This table collects gap between filled and empty levels and substitution energy for 13 lead-doped crystals that contain oxygen, all obtained from PBE calculations in Quantum ESPRESSO 7.5.

```
crystal     crystal structure                      defect  gap between filled and empty levels (eV)  substitution energy (eV)
BaWO4                  I4_1/a  Pb-doped, cell of 24 atoms                                      4.22                      4.51
Ba2ZrTiO6               Fm-3m  Pb-doped, cell of 40 atoms                                      2.35                      4.12
AlInCdO4                  R3m  Pb-doped, cell of 28 atoms                                      0.00                      5.63
AlGa3O6                    R3  Pb-doped, cell of 40 atoms                                      0.00                      7.30
Li2HfWO6                   R3  Pb-doped, cell of 40 atoms                                      0.00                      4.20
Sr2HfTiO6                I4/m  Pb-doped, cell of 30 atoms                                      2.66                      4.19
Li2ZrO3                  C2/c  Pb-doped, cell of 36 atoms                                      0.21                      5.81
AlBi3O6                    R3  Pb-doped, cell of 30 atoms                                      0.00                      0.73
InCuO2               P6_3/mmc  Pb-doped, cell of 32 atoms                                      0.00                      1.89
Al3GaO6                    R3  Pb-doped, cell of 40 atoms                                      0.05                      7.90
Mg2ScGa3O8                 Cm  Pb-doped, cell of 28 atoms                                      0.00                      4.38
GaFe3O6                    R3  Pb-doped, cell of 40 atoms                                      0.41                      3.06
HfSnO4                 Pmn2_1  Pb-doped, cell of 24 atoms                                      1.44                      2.53
```

No clear relation between the gap between filled and empty levels and the substitution energy is apparent in these data. For the 4 crystals that contain aluminium, the mean gap between filled and empty levels is 0.01 eV, compared with 1.25 eV for the others.

The defects are neutral. Their energies are for atoms exchanged with the pure elements.